Computed mean nearest-neighbour distance, electron affinity and energy above the bulk of sheets that contain tellurium

Listed below are 8 sheets that contain tellurium with their mean nearest-neighbour distance, electron affinity and energy above the bulk, all calculated with LDA in SIESTA.

```
crystal             form  mean nearest-neighbour distance (Å)  electron affinity (eV)  energy above the bulk (J/m²)
PbBi2Te4    single layer                               3.1026                     4.5                         0.381
Bi2Te3          3 layers                               3.0891                     4.7                         0.392
GeSnBi4Te8      2 layers                               3.0342                     4.5                         0.340
Sb4Te5Se    single layer                               2.9914                     4.5                         0.355
MnBi2Te4        2 layers                               2.9577                     4.4                         0.326
WTe2            2 layers                               2.7216                     3.9                         0.363
GaTe            2 layers                               2.5363                     4.1                         0.191
GaGeTe          2 layers                               2.4977                     4.1                         0.199
```

- As a rule, though not always, the entries with a larger electron affinity also show a larger mean nearest-neighbour distance.
- Consider GaGeTe and WTe2. Although the electron affinity of GaGeTe is larger (4.1 eV against 3.9 eV), its mean nearest-neighbour distance is smaller: 2.4977 Å against 2.7216 Å.
- PbBi2Te4 has the largest mean nearest-neighbour distance in the table, at 3.1026 Å, and GaGeTe the smallest, at 2.4977 Å.